## Point defects in crystals that contain aluminium, gap between filled and empty levels and maximum atomic spin moment

The table lists gap between filled and empty levels and maximum atomic spin moment for 11 point defects in crystals that contain aluminium, all calculated with PBE0 in VASP 6.6.1. These calculations use geometries relaxed earlier with PBEsol.

```
crystal,crystal structure,defect,gap between filled and empty levels (eV),max. spin moment of an atom (μB)
Al5As2P3,R3m,"As vacancy (site 2 of 2), cell of 29 atoms",0.000,0.088
AlInSbP,P3m1,"Al-on-P antisite, cell of 36 atoms",0.725,0.107
AlAs,wurtzite,"Ge-doped, cell of 36 atoms",0.755,0.139
Al3Sb2P,Imm2,6.67% Si,1.050,0.107
ScAl7N8,Cm,7.14% Hg,1.074,0.238
Al2O3,R-3,25% Ge,1.326,0.371
Al3InN4,Cm,"Al vacancy (site 2 of 3), cell of 31 atoms",1.506,0.535
AlP,zinc blende,"Al vacancy, cell of 53 atoms",1.779,0.301
LaAlO3,R-3c,"Ta-doped, cell of 40 atoms",2.154,1.398
ScAlGa2N4,P-42m,25% C,2.379,0.380
LiAl10CuO16,P2/m,"Zn-doped, cell of 28 atoms",4.254,0.742
```

In crystals whose maximum atomic spin moment is larger, the gap between filled and empty levels is mostly larger. Against the trend, Ge-doped AlAs has a gap between filled and empty levels of 0.755 eV, smaller than the 1.050 eV of Al3Sb2P with 6.67% Si, even though its maximum atomic spin moment of 0.139 μB is larger than the 0.107 μB of Al3Sb2P with 6.67% Si. Taking only the 3 crystals that contain oxygen gives a mean maximum atomic spin moment of 0.837 μB. All other entries give 0.237 μB.